Point defects in crystals that contain oxygen: change in volume per atom and substitution energy

Listed below are 20 point defects in crystals that contain oxygen with their change in volume per atom and substitution energy, as computed with SevenNet-l3i5 in SevenNet.

```
crystal    crystal structure                                                                defect  change in volume (%)  substitution energy (eV)
MgO                   I4/mmm    N-doped, −1.2% biaxial strain in the (001) plane, cell of 32 atoms                 0.802                     5.563
CaH2CClO3               C2/m                                            Sc-doped, cell of 32 atoms                -2.316                     0.357
ZrO2                I4_1/amd                                            Nb-doped, cell of 30 atoms                -0.758                     2.639
ZrHfSi2O8                I-4                                             N-doped, cell of 24 atoms                 0.137                     4.938
LaCuSeO               P4/nmm                                            Pb-doped, cell of 32 atoms                 2.208                     5.422
YGaO3                 P6_3cm                                            Se-doped, cell of 30 atoms                 4.982                     4.032
ScZnGaO4                 R3m                                             P-doped, cell of 28 atoms                 3.933                     5.649
Sr2PdO3                 Immm                                             N-doped, cell of 30 atoms                 0.625                     4.298
AlAgO2              P6_3/mmc                                             F-doped, cell of 32 atoms                 1.185                    -0.458
GdTaO4                  C2/c                                            Cl-doped, cell of 24 atoms                 6.139                     4.367
SiGeSn2O8               Cmmm                                            In-doped, cell of 48 atoms                 1.786                     0.815
NaMgBO3                 C2/c                                            Pb-doped, cell of 36 atoms                 4.795                     3.131
LiO                 P6_3/mmc                                             N-doped, cell of 32 atoms                 0.632                     2.407
AlInO2              P6_3/mmc                                            Pt-doped, cell of 32 atoms                -1.595                    -0.031
RuO2                P4_2/mnm                                             C-doped, cell of 24 atoms                 0.955                     3.529
MgZnO2                  P3m1  In-doped, −1.5% biaxial strain in the (0001) plane, cell of 36 atoms                 1.251                     3.330
ZrHfGe2O8               P422                                             Y-doped, cell of 48 atoms                 1.301                     0.822
SrTiO3                I4/mcm                                            Ge-doped, cell of 40 atoms                -0.852                     4.459
CeO2                fluorite                                             N-doped, cell of 24 atoms                 0.242                     4.942
SrRuO3                  Imma                                             N-doped, cell of 30 atoms                 0.472                     2.901
```

The largest and smallest values of the change in volume per atom are those of Cl-doped GdTaO4 (6.139 %) and Sc-doped CaH2CClO3 (-2.316 %). In this table the change in volume per atom and the substitution energy show no clear relation.

Defect energies are stated for neutral defects, with the pure elements as the reservoir for atoms added or removed.